We calculated band gap, layer spacing and mean nearest-neighbour distance for 14 sheets that contain bromine. All values come from PBE+D3(BJ) calculations carried out in VASP 6.6.1.

```
crystal                       form  band gap (eV)  layer spacing (Å)  mean nearest-neighbour distance (Å)
PtBrCl     turned 180°, Br over Br           0.00               5.29                                2.562
NbBrN         parallel, Br over Nb           0.00               5.65                                2.280
ScNbP2Br2                 3 layers           0.79               5.80                                2.511
PtPBr                     2 layers           0.83               6.04                                2.479
MoPBr                     3 layers           0.00               6.16                                2.492
AuBr                      4 layers           1.58               6.21                                2.488
Nb3Br8                    2 layers           0.23               6.46                                2.621
LaBr2                     3 layers           0.00               6.88                                3.035
Zn2AsBr       parallel, Br over As           0.00               7.26                                2.447
ZrTiBr2                   3 layers           0.00               9.32                                2.685
ZrBrN         parallel, Br over Zr           1.56               9.76                                2.391
LaZrBr2                   2 layers           0.00               9.81                                2.915
Hf2IBrN2       parallel, I over Hf           0.60              10.08                                2.414
GaCBr         parallel, Br over Br           0.00              10.62                                2.073
```

The largest layer spacing in the table belongs to GaCBr (10.62 Å), the smallest to PtBrCl (5.29 Å). Sorting the crystals by layer spacing does not bring any clear order into their mean nearest-neighbour distances. Although the layer spacing of ZrBrN (9.76 Å) is close to that of LaZrBr2 (9.81 Å), the two differ noticeably in mean nearest-neighbour distance, with 2.391 Å against 2.915 Å.